## The effective hole mass and band gap of crystals of space group Pm that contain nitrogen

We calculate the effective hole mass and band gap of 11 crystals of space group Pm that contain nitrogen with PBEsol in VASP 6.6.1, and the following table reports the results.

```
crystal,hole mass (mₑ),band gap (eV)
YAl6GaN8,3.140,2.75
ScAl3Ga4N8,0.736,2.72
ZnGa6SiN8,0.818,1.64
YSc2AlN4,0.515,1.54
YScAl4N6,0.425,1.19
Sc6AlIn3N10,0.566,1.07
YSc6Ga3N10,0.480,0.77
AlGa4In3N8,0.333,0.76
Y2Sc4GaInN8,0.563,0.57
Ga3In2B3N8,0.551,0.37
AlIn3N4,0.166,0.36
```

As a rule, though not without exception, the crystals with the larger effective hole mass also show the larger band gap. One exception concerns Y2Sc4GaInN8 and YScAl4N6: Y2Sc4GaInN8 has the larger effective hole mass, 0.563 mₑ compared with 0.425 mₑ, but its band gap, 0.57 eV, is smaller than the 1.19 eV of YScAl4N6. Sc6AlIn3N10 and YSc2AlN4 form a further exception. Sc6AlIn3N10 has the larger effective hole mass (0.566 mₑ against 0.515 mₑ), but its band gap of 1.07 eV is smaller than the 1.54 eV of YSc2AlN4. A mean band gap of 0.63 eV characterizes the 5 crystals that contain indium, compared with 1.77 eV for the others. YAl6GaN8 shows the largest band gap in the table (2.75 eV), while AlIn3N4 shows the smallest (0.36 eV).